### Crystals of space group C2: band gaps

The table holds calculated band gaps of 18 crystals of space group C2. Method: HSE06. Program: VASP 6.6.1. The structures used here come from a relaxation with PBEsol. That step came first. Unlike the other values, the mean atomic mass is fixed by the formula.

```
crystal         mean atomic mass (u)  band gap (eV)
CuAgHgSnTe4                    125.1           0.31
Cu3AgHg2Sn2Te8                 122.4           0.36
CsCdI2Br                       115.8           2.43
In2Cu2Te3S                      96.4           0.97
Al2Ga2Bi2SbP                    95.5           0.70
TeSe2                           95.2           0.63
Ga2Cu2Te3S                      85.2           1.46
Al2Cu2Te3S                      74.5           2.04
GeSnSe2S2                       68.9           2.59
TiSn3Se2S6                      62.9           0.79
SiSnS4                          45.8           2.75
Sc2Al2GaInN6                    34.4           3.12
Ti2GeO6                         29.4           5.48
YScSi2O7                        27.5           6.81
KCrP2O7                         24.1           4.91
TiSi2O6                         22.2           6.13
NaLi3V4O12                      22.0           4.60
GeC3O8                          19.7           6.36
```

Crystals with a higher mean atomic mass mostly have a smaller band gap. CsCdI2Br and TiSn3Se2S6 break the trend. The mean atomic mass is higher for CsCdI2Br (115.8 u) than for TiSn3Se2S6 (62.9 u). The band gap is larger for CsCdI2Br (2.43 eV) than for TiSn3Se2S6 (0.79 eV). Limitation: the calculations do not establish that each crystal can be made. Some are purely hypothetical.